## Computed density, lattice parameter b, band gap and lattice parameter a across crystals of space group Cmm2 that contain selenium

Calculations with LDA in VASP 6.6.1 give the density, lattice parameter b, band gap and lattice parameter a shown here. The set holds 7 crystals of space group Cmm2 that contain selenium.

| crystal | density (g/cm³) | b (Å) | band gap (eV) | a (Å) |
|---|---|---|---|---|
| ZnAl2Se2S2 | 3.83 | 7.498 | 2.0 | 7.36 |
| WTeSe3O3 | 4.90 | 9.520 | 0.0 | 7.71 |
| ZnIn2Se2S2 | 5.09 | 8.013 | 0.9 | 7.80 |
| Sc2ZnSe2S2 | 3.66 | 8.078 | 1.6 | 8.01 |
| ZnCd3Se2S2 | 5.37 | 8.204 | 0.8 | 8.14 |
| ZnCd3Te2Se2 | 5.92 | 8.691 | 0.4 | 8.63 |
| SiGeSn2Se8 | 5.55 | 8.712 | 0.0 | 8.66 |

Crystals with a higher density mostly have a larger lattice parameter a as well. The trend is not strict. Not every crystal fits. WTeSe3O3 has a higher density than Sc2ZnSe2S2 (4.90 g/cm³ against 3.66 g/cm³), but a smaller lattice parameter a (7.71 Å against 8.01 Å). SiGeSn2Se8 has the largest lattice parameter a in the table, at 8.66 Å. ZnAl2Se2S2 has the smallest lattice parameter a, at 7.36 Å. The 4 crystals that contain sulfur have a mean lattice parameter a of 7.83 Å. The others average 8.33 Å.